Below are 10 crystals that contain oxygen with their elastic constant C11 and density. All values are calculated, with PBEsol in Quantum ESPRESSO. I cannot tell from these calculations whether every crystal listed here can be made. Some are known only on paper.

```
crystal    structure  C11 (GPa)  density (g/cm³)
CdCO3           R-3c        187             4.99
GaCuO2      P6_3/mmc        247             6.28
CaWO4       I4_1/amd        152             5.35
HfGeN2O         I4mm        170             6.45
ZrHfN2O         I4mm        199             6.02
BaSrNb2O6      Fm-3m        364             6.33
MgZn5O6         P31m        199             5.24
RuO2          rutile        315             7.16
Ca3SiO         Pm-3m        139             2.70
CsNbO3          P4mm        147             5.17
```

In this table the highest density belongs to RuO2, with 7.16 g/cm³, and the lowest density to Ca3SiO, with 2.70 g/cm³. In most pairs of crystals, the one with the higher density also has the higher elastic constant C11. I note HfGeN2O and ZrHfN2O as one departure from the rule. The density of HfGeN2O (6.45 g/cm³) is higher than that of ZrHfN2O (6.02 g/cm³), and still its elastic constant C11, 170 GPa, is lower than 199 GPa. With a density of 6.28 g/cm³ for GaCuO2 and 6.33 g/cm³ for BaSrNb2O6, the two are close in density. Their elastic constant C11, however, is 247 GPa and 364 GPa.